## Calculated density, formation energy and mean nearest-neighbour distance of crystals that contain arsenic

GPAW calculations with PBE+D3(BJ) give the density, formation energy and mean nearest-neighbour distance listed here for 16 crystals that contain arsenic. Mean atomic mass is fixed by the formula, so it is not a result of these calculations.

```
crystal     structure  density (g/cm³)  formation energy (eV/atom)  mean atomic mass (u)  mean nearest-neighbour distance (Å)
VAsO5             P-1            3.250                       -1.50                 29.41                               1.6770
MgCdAsCl        P-6m2            4.099                       -0.66                 61.77                               2.6231
TaAsCl          P-3m1            8.611                       -0.48                 97.11                               2.5959
Al3As2P         I-4m2            3.301                       -0.46                 43.63                               2.4149
Ga3As2P         I-4m2            4.841                       -0.32                 65.00                               2.4284
Bi4AsTe4Cl       C2/m            7.729                       -0.25                145.67                               3.0336
Ga3SbAsP           Cm            5.042                       -0.25                 72.80                               2.4408
Ga3SbAs2        I-4m2            5.328                       -0.22                 80.13                               2.5130
As2S3            C2/m            4.008                       -0.21                 49.20                               2.3901
Bi7AsS4          P3m1            8.431                       -0.21                138.84                               2.9086
MnCdAsCl        P-6m2            4.691                       -0.18                 69.43                               2.6224
GeAsSe           Pnna            5.030                       -0.14                 75.51                               2.4152
ScIn2Bi2As      P-6m2            6.162                       -0.12                127.91                               2.7386
ReAsF           P-6m2           10.574                       -0.11                 93.38                               2.4818
SbAsTeSe2        P2/m            6.198                       -0.11                 96.44                               2.7556
SiPbAs2           R3m            5.637                        0.15                 96.28                               2.4581
```

Where the mean nearest-neighbour distance is larger, the mean atomic mass is usually higher too. An exception: MgCdAsCl has a larger mean nearest-neighbour distance than SiPbAs2 (2.6231 Å against 2.4581 Å), while its mean atomic mass is lower (61.77 u against 96.28 u). A similar mean nearest-neighbour distance need not mean a similar mean atomic mass. Al3As2P has 2.4149 Å and 43.63 u, SiPbAs2 has 2.4581 Å and 96.28 u.